## Calculated effective electron mass, effective hole mass and mean nearest-neighbour distance of crystals that contain sulfur

The table lists the effective electron mass, effective hole mass and mean nearest-neighbour distance of 11 crystals that contain sulfur. All values were calculated with optB88-vdW in CP2K.

```json
[
  {"crystal": "Lu2S3", "structure": "R-3c", "electron mass (mₑ)": 0.875, "hole mass (mₑ)": 0.51, "mean nearest-neighbour distance (Å)": 2.6407},
  {"crystal": "CdS", "structure": "zinc blende", "electron mass (mₑ)": 0.102, "hole mass (mₑ)": 0.25, "mean nearest-neighbour distance (Å)": 2.5803},
  {"crystal": "TiSeS", "structure": "I2_12_12_1", "electron mass (mₑ)": 1.272, "hole mass (mₑ)": 0.85, "mean nearest-neighbour distance (Å)": 2.3259},
  {"crystal": "K2GaInS4", "structure": "I-4", "electron mass (mₑ)": 0.343, "hole mass (mₑ)": 0.73, "mean nearest-neighbour distance (Å)": 2.5475},
  {"crystal": "ZrPtS4", "structure": "P3m1", "electron mass (mₑ)": 0.613, "hole mass (mₑ)": 1.40, "mean nearest-neighbour distance (Å)": 2.4996},
  {"crystal": "Sc2CdS4", "structure": "spinel", "electron mass (mₑ)": 0.247, "hole mass (mₑ)": 0.44, "mean nearest-neighbour distance (Å)": 2.5627},
  {"crystal": "MgS", "structure": "rock salt", "electron mass (mₑ)": 0.345, "hole mass (mₑ)": 0.51, "mean nearest-neighbour distance (Å)": 2.6210},
  {"crystal": "Ge5Te2SeS2", "structure": "I4mm", "electron mass (mₑ)": 0.258, "hole mass (mₑ)": 0.23, "mean nearest-neighbour distance (Å)": 2.6187},
  {"crystal": "Zn3CdSeS3", "structure": "Cm", "electron mass (mₑ)": 0.127, "hole mass (mₑ)": 0.33, "mean nearest-neighbour distance (Å)": 2.4076},
  {"crystal": "YPS4", "structure": "I-4", "electron mass (mₑ)": 1.546, "hole mass (mₑ)": 0.67, "mean nearest-neighbour distance (Å)": 2.1800},
  {"crystal": "BaS", "structure": "rock salt", "electron mass (mₑ)": 0.433, "hole mass (mₑ)": 0.58, "mean nearest-neighbour distance (Å)": 3.2078}
]
```

A larger effective electron mass usually means a larger effective hole mass in this table. The link is a tendency, not an exact one. Compare Lu2S3 with K2GaInS4. The effective electron mass of Lu2S3 is larger, 0.875 mₑ against 0.343 mₑ. But the effective hole mass of Lu2S3 is smaller, 0.51 mₑ against 0.73 mₑ. YPS4 and ZrPtS4 give another counterexample. Here YPS4 has a larger effective electron mass than ZrPtS4, at 1.546 mₑ versus 0.613 mₑ. But the effective hole mass of YPS4 is smaller, at 0.67 mₑ versus 1.40 mₑ. Among the crystals that contain cadmium, 3 in all, the mean effective electron mass is 0.159 mₑ. Among the remaining ones it is 0.711 mₑ.